The table holds calculated gap between filled and empty levels and maximum atomic spin moment. It covers 15 point defects in crystals that contain fluorine. The calculations used PBEsol in GPAW 26.7.0. The atomic positions and cells were relaxed with PBE before this step.

| crystal | crystal structure | defect | gap between filled and empty levels (eV) | max. spin moment of an atom (μB) |
|---|---|---|---|---|
| KBe2BO3F2 | R32 | K vacancy, cell of 35 atoms | 0.000 | 0.1 |
| KNbF6 | P4_2/mcm | Sn-doped, cell of 32 atoms | 0.000 | 0.1 |
| Cs2NaYF6 | Fm-3m | 16.7% S | 0.000 | 0.5 |
| Na2CaOF2 | P4/mmm | Na vacancy, cell of 23 atoms | 0.000 | 0.2 |
| BaFeF4 | Cmc2_1 | Cu-doped, cell of 24 atoms | 0.000 | 3.7 |
| BaIF | P4/nmm | Te-doped, cell of 24 atoms | 0.155 | 0.3 |
| BaClF | P4/nmm | S-doped, cell of 24 atoms | 0.377 | 0.4 |
| CaClF | Pmmn | 12.5% Se, +1.2% biaxial strain in the (100) plane | 0.398 | 0.3 |
| Rb3NaMg4F12 | Im-3m | Cu interstitial, cell of 41 atoms | 0.415 | 0.2 |
| Y2P3H6F3 | P321 | P interstitial, cell of 43 atoms | 0.418 | 0.2 |
| NaAuF4 | I4/mcm | Sn-doped, cell of 24 atoms | 0.564 | 0.6 |
| CaF2 | fluorite | F vacancy, cell of 23 atoms | 0.617 | 0.0 |
| MgF2 | Imma | Cu-doped, cell of 24 atoms | 0.743 | 0.7 |
| LiPF6 | R-3 | Li interstitial, +3% biaxial strain in the (0001) plane, cell of 33 atoms | 0.751 | 0.3 |
| BeF2 | P3_121 | Ga-doped, cell of 27 atoms | 0.839 | 0.4 |

In this table the gap between filled and empty levels and the maximum atomic spin moment show no clear relation.